Band gap and volume per atom of crystals with the fluorite structure that contain fluorine

Using SIESTA 5.4.2 with LDA, we calculated the band gap and volume per atom of 7 crystals with the fluorite structure that contain fluorine. The table summarises these values. Unlike the other columns, the mean atomic mass needs no calculation of the crystal. The formula fixes it.

| crystal | mean atomic mass (u) | band gap (eV) | volume per atom (Å³) |
|---|---|---|---|
| BaF2 | 58 | 6.73 | 18.6 |
| PbF2 | 82 | 4.19 | 16.5 |
| SrF2 | 42 | 6.88 | 15.3 |
| HgF2 | 80 | 1.04 | 13.6 |
| GeF2 | 37 | 3.65 | 13.1 |
| CaF2 | 26 | 7.35 | 12.7 |
| MgF2 | 21 | 6.33 | 9.7 |

There is a general tendency for the volume per atom to be larger in crystals whose mean atomic mass is higher. Compare PbF2 with BaF2. Although the mean atomic mass of PbF2 (82 u) is higher than that of BaF2 (58 u), the volume per atom of PbF2 (16.5 Å³) is smaller than that of BaF2 (18.6 Å³). For MgF2 9.7 Å³, CaF2 12.7 Å³, SrF2 15.3 Å³, BaF2 18.6 Å³, which differ only in one element from the same group, the volume per atom increases from each crystal to the next. Among these crystals, BaF2 has the largest volume per atom, at 18.6 Å³, and MgF2 the smallest volume per atom, at 9.7 Å³. One known feature of LDA is that its volumes are usually slightly smaller than measured. The densities are therefore slightly too high.